### Mean nearest-neighbour distance, density of states near the Fermi level and formation energy for a set of crystals that contain antimony

We used VASP 6.6.1 with LDA to calculate the mean nearest-neighbour distance, density of states near the Fermi level and formation energy of 9 crystals that contain antimony. The table shows the values.

```
crystal             mean nearest-neighbour distance (Å)  DOS within 0.2 eV of the Fermi level (states/eV per atom)  formation energy (eV/atom)
Ga3SbAsP (P3m1)                                    2.41                                                       0.03                      -0.228
B4Sb2AsN (R3m)                                     1.94                                                       0.10                       0.492
Cu3Ag3Sb2 (Pmm2)                                   2.67                                                       0.27                       0.118
Li2Zn2GaSb (R3m)                                   2.62                                                       0.28                      -0.225
Al2Au2PdSb (P-4m2)                                 2.66                                                       0.31                      -0.169
Pt5SiSb (P4/mmm)                                   2.53                                                       0.46                      -0.427
CaCdSb (P-62m)                                     3.01                                                       0.51                      -0.587
BaScAg2Sb4 (P4mm)                                  2.96                                                       0.55                      -0.521
La2CoAuSb4 (P-4m2)                                 2.91                                                       0.72                      -0.682
```

The density of states near the Fermi level and the mean nearest-neighbour distance tend to rise together. Compare Pt5SiSb and Cu3Ag3Sb2. The density of states near the Fermi level is 0.46 states/eV per atom for Pt5SiSb and 0.27 states/eV per atom for Cu3Ag3Sb2. The mean nearest-neighbour distance of Pt5SiSb, 2.53 Å, is nevertheless smaller than that of Cu3Ag3Sb2, 2.67 Å. CaCdSb has the largest mean nearest-neighbour distance, at 3.01 Å, and B4Sb2AsN the smallest, at 1.94 Å.